Surface energy and density of states near the Fermi level of films with (110) faces that contain silicon

The table lists 10 films with (110) faces that contain silicon. For each one it gives the surface energy and density of states near the Fermi level. All values were calculated with PBEsol in FLEUR MaX-R8.1.

```
crystal       crystal structure    film  surface energy (J/m²)  DOS within 0.2 eV of the Fermi level (states/eV per atom)
WMoSi4(110)                C2/m   8.9 Å                   2.49                                                       0.47
NiCuSi(110)        half-Heusler   9.5 Å                   1.63                                                       0.48
WSiGe(110)                 I4mm  11.5 Å                   2.25                                                       0.61
BeCo2Si(110)            Heusler   7.5 Å                   2.65                                                       0.62
CoSi(110)             CsCl type  11.7 Å                   1.15                                                       0.63
TiMoSi2(110)             P2_1/m   9.2 Å                   2.23                                                       0.63
CoSi2(110)               P4/mmm   3.8 Å                   1.68                                                       0.65
ZrSi(110)                  Cmcm  10.5 Å                   2.63                                                       0.71
RuSi(110)             CsCl type   4.1 Å                   2.13                                                       0.80
ZnRu2Si(110)             P4/mmm   8.2 Å                   2.23                                                       1.03
```

The density of states near the Fermi level does not tell you much about the surface energy here. We see no clear trend. The density of states near the Fermi level spans from 0.47 states/eV per atom for WMoSi4(110) to 1.03 states/eV per atom for ZnRu2Si(110). For BeCo2Si(110) and CoSi(110), the density of states near the Fermi level is close: 0.62 states/eV per atom versus 0.63 states/eV per atom. The surface energy is not close: 2.65 J/m² versus 1.15 J/m².